### Elastic constant C44, Debye temperature, Young's modulus and mean nearest-neighbour distance of crystals with the rock-salt structure

The table lists the elastic constant C44, Debye temperature, Young's modulus and mean nearest-neighbour distance of 18 crystals with the rock-salt structure. All values were calculated with SevenNet-l3i5 in SevenNet.

| crystal | C44 (GPa) | elastic Debye temperature (K) | Young's modulus (GPa) | mean nearest-neighbour distance (Å) |
|---|---|---|---|---|
| ZnO | 76.0 | 464.3 | 161 | 2.1690 |
| YN | 111.9 | 575.5 | 259 | 2.4605 |
| LuN | 128.1 | 456.2 | 308 | 2.3775 |
| InS | 11.7 | 218.9 | 49 | 2.8251 |
| SnTe | 11.7 | 195.1 | 56 | 3.2063 |
| TmN | 123.4 | 461.1 | 300 | 2.4053 |
| SrS | 20.7 | 296.8 | 67 | 3.0314 |
| PtS | 21.8 | 145.5 | 39 | 2.5495 |
| YSe | 7.3 | 231.5 | 63 | 2.8923 |
| ZrSi | 14.9 | 349.5 | 108 | 2.7094 |
| NaCl | 12.4 | 298.1 | 35 | 2.8456 |
| NbP | 7.2 | 326.0 | 105 | 2.5402 |
| NbN | 15.2 | 377.6 | 142 | 2.2264 |
| VN | 6.8 | 421.0 | 116 | 2.0625 |
| ThN | 58.9 | 300.4 | 172 | 2.5876 |
| AlN | 272.5 | 1069.3 | 433 | 2.0318 |
| MgO | 115.6 | 826.8 | 239 | 2.1274 |
| PbTe | 12.3 | 166.5 | 54 | 3.2838 |

PbTe has the largest mean nearest-neighbour distance in the table, at 3.2838 Å. AlN has the smallest, at 2.0318 Å. Where the Debye temperature is higher, the mean nearest-neighbour distance is mostly smaller. SrS and PtS do not fit the tendency. The Debye temperature is 296.8 K for SrS and 145.5 K for PtS. The mean nearest-neighbour distance is 3.0314 Å for SrS and 2.5495 Å for PtS, so the mean nearest-neighbour distance of SrS is larger.